Worked example with films that contain carbon and their minimum direct gap, electron affinity and ionisation energy

For this exercise we took 11 films that contain carbon and calculated their minimum direct gap, electron affinity and ionisation energy with PBEsol, using GPAW. The results are in the table.

```
crystal          crystal structure                    film  minimum direct gap (eV)  electron affinity (eV)  ionisation energy (eV)
Ge3C(11-20)                   P3m1                   3.6 Å                    0.447                   4.241                    4.63
GePb2C(11-20)                  R3m                   4.0 Å                    0.499                   3.997                    4.47
VInC2(11-20)                   R3m                  10.2 Å                    0.490                   3.914                    4.23
Ge5C(100)                    I-4m2         3.7 Å, H-capped                    0.529                   3.707                    4.24
Pb3Se2C3O7(010)                  –  8 Å, Se at the surface                    1.748                   3.421                    5.14
LiBC(11-20)               P6_3/mmc                   8.2 Å                    1.271                   3.417                    4.62
Al2CS(11-20)                   R3m                   3.4 Å                    1.812                   3.053                    4.86
HfSiC2(11-20)                  R3m                   9.9 Å                    0.941                   3.008                    3.78
GeC(10-10)                wurtzite        14.0 Å, H-capped                    2.437                   1.905                    4.34
RbC2N3(100)                      –   9 Å, N at the surface                    4.512                   1.750                    6.26
Rb2PdC2(11-20)               P-3m1                  10.7 Å                    1.285                   1.215                    2.43
```

Looking down the minimum direct gap column, we found the largest value for RbC2N3(100) (4.512 eV) and the smallest for Ge3C(11-20) (0.447 eV). When we sorted the crystals by electron affinity, the minimum direct gap mostly went the other way: where the electron affinity was larger, the minimum direct gap was usually smaller. Not all crystals followed this. Compared with HfSiC2(11-20), Pb3Se2C3O7(010) had a larger electron affinity, 3.421 eV against 3.008 eV, and still a larger minimum direct gap, 1.748 eV against 0.941 eV.